For each of 12 sheets that contain oxygen, we calculated the net spin moment per atom and mean nearest-neighbour distance with PBEsol, using GPAW.

| crystal | net moment per atom (μB) | mean nearest-neighbour distance (Å) |
|---|---|---|
| Cr4SBr4O3 | 1.000 | 2.17 |
| Cr2SBr2O | 1.000 | 2.27 |
| Cr4S3Br4O | 1.000 | 2.28 |
| TiMnBr2O2 | 0.830 | 2.17 |
| Sr2FeI2O2 | 0.510 | 2.55 |
| V2FeO6 | 0.499 | 1.91 |
| V2GeO2 | 0.411 | 1.92 |
| TiNiBr2O2 | 0.334 | 2.13 |
| VO2 | 0.204 | 1.94 |
| MoSiGe2O6 | 0.200 | 1.86 |
| NiCl2O8 | 0.182 | 1.51 |
| TiVO4 | 0.167 | 1.94 |

- Compare TiMnBr2O2 (mean nearest-neighbour distance 2.17 Å, net spin moment per atom 0.830 μB) with TiNiBr2O2 (mean nearest-neighbour distance 2.13 Å, net spin moment per atom 0.334 μB). The mean nearest-neighbour distance nearly agrees, while the net spin moment per atom does not.
- On the whole, the larger the mean nearest-neighbour distance, the larger the net spin moment per atom.
- The trend has exceptions. Sr2FeI2O2 has a larger mean nearest-neighbour distance than Cr4SBr4O3 (2.55 Å against 2.17 Å), yet its net spin moment per atom, 0.510 μB, is smaller than that of Cr4SBr4O3, 1.000 μB.
- The same kind of exception appears for VO2 and V2FeO6. With 1.94 Å, VO2 has a larger mean nearest-neighbour distance than V2FeO6, which has 1.91 Å. Even so, the net spin moment per atom of VO2 (0.204 μB) is smaller than that of V2FeO6 (0.499 μB).